Calculated density and volume per atom for elemental crystals

Below are density and volume per atom for 13 elemental crystals. They come from calculations with PBEsol, carried out in VASP.

```
crystal  structure  density (g/cm³)  volume per atom (Å³)
Ni           P-3m1             9.38                  10.4
Cr             hcp             7.53                  11.5
Nb             P-1             8.82                  17.5
Nb           Pm-3n             8.61                  17.9
Ga           Pm-3n             6.38                  18.2
Br             fcc             5.51                  24.1
Si           Im-3m             1.87                  25.0
In             bcc             7.39                  25.8
In             hcp             7.39                  25.8
Mg           Fm-3m             1.47                  27.5
Te             hcp             7.19                  29.5
Te        I4_1/amd             6.90                  30.7
Rb            Cmcm             1.64                  86.5
```

- On the whole, the density falls as the volume per atom rises: where the volume per atom is larger, the density is mostly lower.
- The tendency does not hold for Te (hcp) and Si. Although Te (hcp) has the larger volume per atom, 29.5 Å³ compared with 25.0 Å³, its density of 7.19 g/cm³ is higher than the 1.87 g/cm³ of Si.
- Density is mean atomic mass divided by volume per atom. For Te (hcp) the volume per atom is larger than for Si, but the mean atomic mass is 127.60 u compared with 28.09 u. The heavier atoms are therefore what makes Te (hcp) the denser crystal.
- The highest density in the table belongs to Ni (9.38 g/cm³), the lowest to Mg (1.47 g/cm³).